Volume per atom and density of crystals of space group Pmmm that contain niobium

For 11 crystals of space group Pmmm that contain niobium, the table gives volume per atom and density. The values come from PET-MAD-S 1.6 calculations that I run in UPET 0.3.1. These calculations do not show whether all of these crystals can be made, and some of them exist only on paper.

```
crystal     volume per atom (Å³)  density (g/cm³)
ZrNbB4                     9.755             6.45
Hf2NbVSi4                 15.980             7.96
Zr2TiNbSi4                16.692             5.42
ZrTiNb2Si4                16.037             5.66
NbPtSi2                   14.515             9.84
Zr5Nb                     22.581             6.73
Nb3AgPtW3                 16.678            14.10
Ti2NbN3                    9.957             6.41
Nb4P3C                    15.145             6.53
Ta5NbC6                   11.128            13.30
Ta3NbC4                   11.144            12.74
```

The volume per atom is largest for Zr5Nb, at 22.581 Å³, and smallest for ZrNbB4, at 9.755 Å³. I see no clear relation between the volume per atom and the density in this table. I use density equals mean atomic mass over volume per atom, with the mass in u, the volume in Å³ and a factor of 1.6605 to reach g/cm³.